Here are 11 sheets that contain cadmium. The energy above the bulk, layer spacing and mean nearest-neighbour distance in each row come from PET-MAD-S 1.6+D3(BJ) calculations run in UPET.

```
crystal       form  energy above the bulk (J/m²)  layer spacing (Å)  mean nearest-neighbour distance (Å)
AlInCdS4  2 layers                         0.275            12.4639                                 2.37
CdMoTeO6  2 layers                         0.597             9.0203                                 1.86
CdPb3O4   2 layers                         0.443             8.9203                                 2.28
CdHgPCl   2 layers                         0.294             6.9481                                 2.53
CaCdI4    4 layers                         0.198             6.9257                                 3.03
CdI2      4 layers                         0.234             6.8585                                 2.99
Cd2SbPS6  2 layers                         0.309             6.6135                                 2.29
CdBr2     3 layers                         0.248             6.3098                                 2.78
CdBiClO2  2 layers                         1.007             5.9201                                 2.22
CdCl2     3 layers                         0.236             5.8451                                 2.64
TiCdCl6   2 layers                         0.211             5.8046                                 2.38
```

The mean nearest-neighbour distance ranges from 1.86 Å for CdMoTeO6 up to 3.03 Å for CaCdI4. Crystals with a higher energy above the bulk mostly have a smaller mean nearest-neighbour distance. Compare CdBr2 and TiCdCl6. The energy above the bulk of CdBr2 is higher, 0.248 J/m² against 0.211 J/m², but its mean nearest-neighbour distance is larger: 2.78 Å against 2.38 Å.